## Volume per atom, maximum zone-centre phonon frequency without LO shift and formation energy of crystals of three elements

The volume per atom, maximum zone-centre phonon frequency without LO shift and formation energy listed here for 10 crystals of three elements are calculated values. We obtained them with PBEsol in VASP.

```
crystal	structure	volume per atom (Å³)	max. phonon at Γ, no LO shift (cm⁻¹)	formation energy (eV/atom)
Cs5NaSe3	P-62m	44.112	225.60	-0.958
CuAuTe	Cmcm	21.689	254.25	0.112
LiAlGe	half-Heusler	17.608	338.28	-0.303
NbAl2Ru	I-4m2	14.952	361.73	-0.351
NiPt5Si3	Amm2	13.948	423.69	-0.651
Sc3In2N5	C2/m	11.754	586.68	-1.159
Y2MgO4	I4/mmm	11.785	861.54	-3.225
Li3GaN2	I4_1/amd	11.299	930.80	-0.400
Li2SiO3	Cmc2_1	9.827	1013.21	-2.616
WMoO6	P4cc	13.468	1032.86	-2.107
```

As a rule, the volume per atom is smaller where the maximum zone-centre phonon frequency without LO shift is higher. This is a tendency, not a strict law. WMoO6 and Sc3In2N5 are an example where the tendency fails: the maximum zone-centre phonon frequency without LO shift of WMoO6 is higher (1032.86 cm⁻¹ against 586.68 cm⁻¹), and still its volume per atom, 13.468 Å³, is larger than the 11.754 Å³ found for Sc3In2N5.